### Calculated lattice parameter c and Debye temperature for crystals of the WC type

Below are the lattice parameter c and Debye temperature for 8 crystals of the WC type. All values come from PBEsol calculations that I ran in VASP.

```json
[
  {"crystal": "YNb", "c (Å)": 5.234, "elastic Debye temperature (K)": 212},
  {"crystal": "AlAg", "c (Å)": 4.375, "elastic Debye temperature (K)": 303},
  {"crystal": "CuPt", "c (Å)": 4.286, "elastic Debye temperature (K)": 320},
  {"crystal": "LiPt", "c (Å)": 4.212, "elastic Debye temperature (K)": 300},
  {"crystal": "PbTe", "c (Å)": 4.146, "elastic Debye temperature (K)": 125},
  {"crystal": "WGe", "c (Å)": 3.583, "elastic Debye temperature (K)": 374},
  {"crystal": "MoGe", "c (Å)": 3.574, "elastic Debye temperature (K)": 438},
  {"crystal": "VSe", "c (Å)": 3.224, "elastic Debye temperature (K)": 499}
]
```

I see a tendency for the Debye temperature to run against the lattice parameter c: where the lattice parameter c is larger, the Debye temperature is mostly lower. Not every crystal fits. Compared with PbTe, AlAg has a larger lattice parameter c (4.375 Å versus 4.146 Å) but a higher Debye temperature (303 K versus 125 K). With values of 4.212 Å and 4.146 Å, LiPt and PbTe are almost equal in lattice parameter c, yet their Debye temperature differs clearly: 300 K against 125 K.